I calculated the band gaps of 21 crystals that contain boron with LDA in ABINIT, and the results are in the table below. I should mention that the geometries were relaxed with rev-vdW-DF2 before these calculations were done. The mean atomic mass in the table is not a result of the calculations. It follows directly from the formula.

<table>
<tr><th>crystal</th><th>band gap (eV)</th><th>mean atomic mass (u)</th></tr>
<tr><td>BN (wurtzite)</td><td>5.04</td><td>12</td></tr>
<tr><td>BN (Fmm2)</td><td>3.28</td><td>12</td></tr>
<tr><td>AlBN2 (R3m)</td><td>3.11</td><td>16</td></tr>
<tr><td>AlBN2 (P-3m1)</td><td>1.94</td><td>16</td></tr>
<tr><td>In2B3N5 (Fmm2)</td><td>1.85</td><td>33</td></tr>
<tr><td>BSbN2 (P-3m1)</td><td>1.51</td><td>40</td></tr>
<tr><td>GaB3PN3 (Pmm2)</td><td>1.50</td><td>22</td></tr>
<tr><td>BN (rock salt)</td><td>1.36</td><td>12</td></tr>
<tr><td>BP (P-6m2)</td><td>0.57</td><td>21</td></tr>
<tr><td>BAs (P-6m2)</td><td>0.51</td><td>43</td></tr>
<tr><td>InB7N8 (Amm2)</td><td>0.31</td><td>19</td></tr>
<tr><td>B2SbN3 (P6_3/mcm)</td><td>0.27</td><td>31</td></tr>
<tr><td>InBPN (P3m1)</td><td>0.00</td><td>43</td></tr>
<tr><td>BSbN2 (P-6m2)</td><td>0.00</td><td>40</td></tr>
<tr><td>InBN2 (P-6m2)</td><td>0.00</td><td>38</td></tr>
<tr><td>InBSbN (P3m1)</td><td>0.00</td><td>65</td></tr>
<tr><td>B2SbN3 (Fmm2)</td><td>0.00</td><td>31</td></tr>
<tr><td>GaB3As2N2 (P3m1)</td><td>0.00</td><td>35</td></tr>
<tr><td>BSbN2 (R3m)</td><td>0.00</td><td>40</td></tr>
<tr><td>B2SbN (P-6m2)</td><td>0.00</td><td>39</td></tr>
<tr><td>Ga3B2SbN6 (P3m1)</td><td>0.00</td><td>36</td></tr>
</table>

Looking down the columns, the crystals with the larger band gap usually have the lower mean atomic mass. This does not hold for BSbN2 (P-3m1) and B2SbN3 (Fmm2). Although BSbN2 (P-3m1) has a larger band gap, 1.51 eV against 0.00 eV, its mean atomic mass of 40 u is higher than the 31 u of B2SbN3 (Fmm2).

Of BAs and GaB3As2N2, BAs has the larger band gap, 0.51 eV to 0.00 eV, and still its mean atomic mass (43 u) is higher than that of GaB3As2N2 (35 u). So this pair breaks the tendency too. On average, the band gap is 0.22 eV for the 8 crystals that contain antimony and 1.50 eV for the remaining ones.